The following 9 crystals that contain lead are listed with their density, mean nearest-neighbour distance and formation energy, as calculated with PBEsol in the unnamed program.

| crystal | density (g/cm³) | mean nearest-neighbour distance (Å) | formation energy (eV/atom) |
|---|---|---|---|
| PbS (rock salt) | 7.7 | 2.95 | −0.564 |
| ScVPb2O6 (P4/mmm) | 8.1 | 2.08 | −2.112 |
| Cu4PbP10 (R3m) | 4.7 | 2.24 | −0.139 |
| LaTaPb2O6 (Pmm2) | 8.0 | 2.08 | −2.263 |
| Pb2TeSe (Pmc2_1) | 8.2 | 3.03 | −0.423 |
| Ag4PbP10 (R3m) | 5.1 | 2.29 | −0.043 |
| SnPb2SeS2 (I4mm) | 7.2 | 2.89 | −0.508 |
| Au4PbP10 (R3m) | 7.2 | 2.29 | −0.121 |
| Si7Ge4Pb (Cm) | 4.3 | 2.39 | 0.121 |

The formation energy ranges from −2.263 eV/atom for LaTaPb2O6 to 0.121 eV/atom for Si7Ge4Pb. As a rule, a higher density goes with a lower formation energy, though the pattern is not strict. One counterexample is Pb2TeSe, whose density of 8.2 g/cm³ is higher than that of PbS (7.7 g/cm³), although its formation energy, −0.423 eV/atom, is higher than the −0.564 eV/atom of PbS. With 8.1 g/cm³ and 8.2 g/cm³, ScVPb2O6 and Pb2TeSe are nearly matched in density. In formation energy, however, they differ clearly: −2.112 eV/atom for ScVPb2O6 and −0.423 eV/atom for Pb2TeSe.